Calculated maximum gap near the Fermi level and distance to the site's neighbours for point defects in crystals that contain oxygen

For 16 point defects in crystals that contain oxygen, the maximum gap near the Fermi level and distance to the site's neighbours were calculated with LDA using Quantum ESPRESSO, and the results are collected in the table.

```
crystal    crystal structure                                                             defect  max. gap near the Fermi level (eV)  mean distance to neighbours (Å)
WSeO                   P-6m2                                                           12.5% Nb                                 0.2                           2.1314
WMoO6                   P4mm                                         Ta-doped, cell of 32 atoms                                 0.5                           1.9625
NiO2               CdI2 type                                         Pt-doped, cell of 27 atoms                                 0.6                           1.9658
Li7TaO6                   R3                                                           7.14% Ni                                 0.9                           2.0901
WO3                   P4/nmm                                                             25% Ti                                 1.3                           1.8990
Zr2SiGeO8                I-4                                          V-doped, cell of 24 atoms                                 1.7                           2.0886
HfTi3O8                 P2/m                                                            6.25% N                                 1.7                           2.0207
AlGaIn2O6              P-6m2                                         Cl-doped, cell of 40 atoms                                 1.8                           2.2053
Na4Br2O               I4/mmm                                          F-doped, cell of 35 atoms                                 1.9                           2.3191
BaTiO3                  Amm2  Na-doped, +1% biaxial strain in the (001) plane, cell of 30 atoms                                 1.9                           2.8160
SbPO5                   C2/c                                          F-doped, cell of 28 atoms                                 2.0                           1.5763
ScIn3O6                   R3                                         Zr-doped, cell of 40 atoms                                 2.2                           2.1009
In2O3                   R-3c                                                             25% Li                                 2.2                           2.1367
TiSi2O6                 C222                                                            16.7% F                                 2.9                           1.7426
MgO                rock salt                                                              25% F                                 3.1                           2.1621
Al2O3                   C2/m                                         Ga-doped, cell of 30 atoms                                 4.5                           1.8223
```

Of the crystals in the table, Na-doped BaTiO3 had the largest distance to the site's neighbours, at 2.8160 Å, and F-doped SbPO5 the smallest distance to the site's neighbours, at 1.5763 Å. No clear connection between the distance to the site's neighbours and the maximum gap near the Fermi level was found in this set. A nearly equal distance to the site's neighbours did not mean a similar maximum gap near the Fermi level: WSeO with 12.5% Nb (2.1314 Å) and In2O3 with 25% Li (2.1367 Å) gave a maximum gap near the Fermi level of 0.2 eV and 2.2 eV, respectively.